## Computed minimum optical phonon frequency, density and formation energy for crystals of two elements

Calculations with AM05, performed in SIESTA, provide the minimum optical phonon frequency, density and formation energy of the 10 crystals of two elements shown below.

```json
[
  {"crystal": "SiO2", "structure": "rutile", "min. optical phonon at Γ (cm⁻¹)": 210.98, "density (g/cm³)": 4.21, "formation energy (eV/atom)": -2.755},
  {"crystal": "SrLa", "structure": "R-3m", "min. optical phonon at Γ (cm⁻¹)": 48.99, "density (g/cm³)": 4.47, "formation energy (eV/atom)": 0.111},
  {"crystal": "CuO", "structure": "P4_2/mmc", "min. optical phonon at Γ (cm⁻¹)": 165.16, "density (g/cm³)": 6.15, "formation energy (eV/atom)": -0.548},
  {"crystal": "V2Ni", "structure": "antifluorite", "min. optical phonon at Γ (cm⁻¹)": 221.24, "density (g/cm³)": 6.38, "formation energy (eV/atom)": 0.561},
  {"crystal": "ZnGa4", "structure": "P4/nbm", "min. optical phonon at Γ (cm⁻¹)": 40.05, "density (g/cm³)": 6.44, "formation energy (eV/atom)": 0.020},
  {"crystal": "In2Ni", "structure": "antifluorite", "min. optical phonon at Γ (cm⁻¹)": 141.68, "density (g/cm³)": 8.30, "formation energy (eV/atom)": -0.024},
  {"crystal": "HfSi", "structure": "Cmmm", "min. optical phonon at Γ (cm⁻¹)": 100.94, "density (g/cm³)": 10.12, "formation energy (eV/atom)": -0.575},
  {"crystal": "InAg5", "structure": "P-62m", "min. optical phonon at Γ (cm⁻¹)": 75.05, "density (g/cm³)": 10.45, "formation energy (eV/atom)": -0.049},
  {"crystal": "NiRu2", "structure": "P-3m1", "min. optical phonon at Γ (cm⁻¹)": 105.77, "density (g/cm³)": 11.53, "formation energy (eV/atom)": 0.152},
  {"crystal": "NiPt", "structure": "P4/mmm", "min. optical phonon at Γ (cm⁻¹)": 196.36, "density (g/cm³)": 16.54, "formation energy (eV/atom)": -0.070}
]
```

The highest minimum optical phonon frequency belongs to V2Ni (221.24 cm⁻¹), the lowest to ZnGa4 (40.05 cm⁻¹). Knowing the formation energy of a crystal in this table gives little indication of its minimum optical phonon frequency. A mean minimum optical phonon frequency of 166.26 cm⁻¹ is found for the 4 crystals that contain nickel, against 106.86 cm⁻¹ for all others in the table.